# Comparing density and estimated Vickers hardness among crystals of four elements

In this example we consider 6 crystals of four elements. For each of them the density and estimated Vickers hardness were calculated at the PET-OMAD-S level using UPET, and the results are collected in the following table.

| crystal | structure | density (g/cm³) | estimated Vickers hardness (GPa) |
|---|---|---|---|
| AlGa2In3P6 | C222 | 4.25 | 5.19 |
| Al4Sb2AsP | Pmm2 | 3.78 | 4.90 |
| AlGaSbAs | Pmm2 | 4.73 | 4.87 |
| Al2GaSb2As | I-4m2 | 4.58 | 4.50 |
| Al2In3Sb3As2 | R3m | 5.12 | 3.50 |
| AlGaIn3Sb5 | Pm | 5.42 | 3.47 |

There is a general tendency for the density to be lower where the estimated Vickers hardness is higher. The tendency does not hold for every pair. Compare AlGa2In3P6 and Al4Sb2AsP: AlGa2In3P6 has the higher estimated Vickers hardness (5.19 GPa against 4.90 GPa), while its density is higher (4.25 g/cm³ against 3.78 g/cm³). The 3 crystals that contain indium have a mean estimated Vickers hardness of 4.05 GPa, while the others have a mean of 4.76 GPa.